### Calculated minimum direct gap, electron affinity and surface energy for films with (11-20) faces

For 12 films with (11-20) faces, the minimum direct gap, electron affinity and surface energy were calculated with LDA using VASP, and the results are collected in the table below.

```
crystal            crystal structure   film  minimum direct gap (eV)  electron affinity (eV)  surface energy (J/m²)
MgZn2O3(11-20)                  P3m1  9.6 Å                    1.678                    4.25                  1.361
LiTaO3(11-20)                    R3c  5.1 Å                    3.859                    2.75                  1.360
MgZn3O4(11-20)                  P3m1  8.0 Å                    1.685                    4.39                  1.348
NaNbO3(11-20)                    R3c  5.4 Å                    3.387                    2.59                  0.983
BeGeAs2(11-20)                   R3m  7.6 Å                    0.635                    4.98                  0.939
Al2Ga2As3P(11-20)                R3m  7.9 Å                    1.424                    4.44                  0.872
Pb2SeS(11-20)                    R3m  6.3 Å                    0.902                    4.28                  0.611
Ge2SnTe2Se(11-20)               P3m1  6.2 Å                    0.512                    4.48                  0.525
Al2BiAs(11-20)                   R3m  4.2 Å                    1.653                    3.81                  0.519
CdPbTeSe(11-20)                  R3m  8.5 Å                    1.190                    4.10                  0.397
Li5Br2Cl3(11-20)                R-3m  7.2 Å                    4.598                    2.03                  0.396
Zn2TeSe(11-20)                  P3m1  4.1 Å                    2.688                    3.25                  0.347
```

No clear relationship between the surface energy and the electron affinity emerges from this table.